Each row of the table belongs to one of 9 crystals that contain hafnium and gives maximum atomic spin moment and formation energy, calculated with PBE+U in VASP 6.6.1. Calculations of this kind do not show whether all of these crystals can be made, and some of them exist only on paper.

```
crystal      structure  max. spin moment of an atom (μB)  formation energy (eV/atom)
EuHfTlF7          Cmcm                               6.7                      -3.785
HfFeF7          P2_1/m                               4.4                      -3.414
HfCoF6            Cmme                               2.8                      -3.395
Sr2HfVO6           P-1                               1.0                      -3.364
K2HfMn3F12        R-3m                               4.7                      -3.312
Ca2HfCrO6           Pm                               2.1                      -3.136
HfVPb2O6          P4mm                               1.0                      -2.552
Gd3Hf2AuBi3   P6_3/mcm                               7.0                      -0.522
Gd2HfCu9          R-3m                               6.9                      -0.055
```

In this table the maximum atomic spin moment and the formation energy show no clear relation. At the top of the range, Gd2HfCu9 reaches a formation energy of -0.055 eV/atom. At the bottom stands EuHfTlF7 with -3.785 eV/atom.